For 17 crystals that contain oxygen, the band gap and density were calculated with LDA, using the unnamed plane-wave code. The results are gathered in the table below. Band gaps calculated with LDA are usually smaller than measured ones. Measured volumes are usually slightly larger than those from LDA, and measured densities correspondingly slightly lower.

```
crystal             structure  band gap (eV)  density (g/cm³)
KTaO3        cubic perovskite            2.1             7.21
SiO2                   P6_522            5.7             1.87
Rb3ClO                  Pm-3m            0.3             3.49
SrO                  P6_3/mmc            2.6             4.48
Nb2O5                    C2/m            2.0             4.65
In2O3                    R-3c            1.3             7.45
Mg3Si4H2O12               P-1            5.3             2.90
PbO2                 I4_1/amd            0.0             8.46
CuO                      Cccm            0.0             6.42
SnO2                    I-42d            2.3             3.99
CO2                      Ima2            7.0             2.73
SiO2                     Ama2            5.6             2.23
ZnO                  P4_2/mnm            0.8             5.70
In2CdO4                spinel            1.1             7.18
RbCdCO3F                P-6m2            1.8             4.78
In2O                    P-3m1            0.0             6.98
TiO2                 I4_1/amd            2.1             4.01
```

Crystals with a larger band gap tend to have a lower density. We should not read too much into this tendency. For KTaO3 the band gap is 2.1 eV and for Rb3ClO it is 0.3 eV, so KTaO3 has the larger band gap. Its density, however, is higher, at 7.21 g/cm³ against 3.49 g/cm³. On average, the band gap is 5.5 eV for the 3 crystals that contain silicon and 1.7 eV for the rest.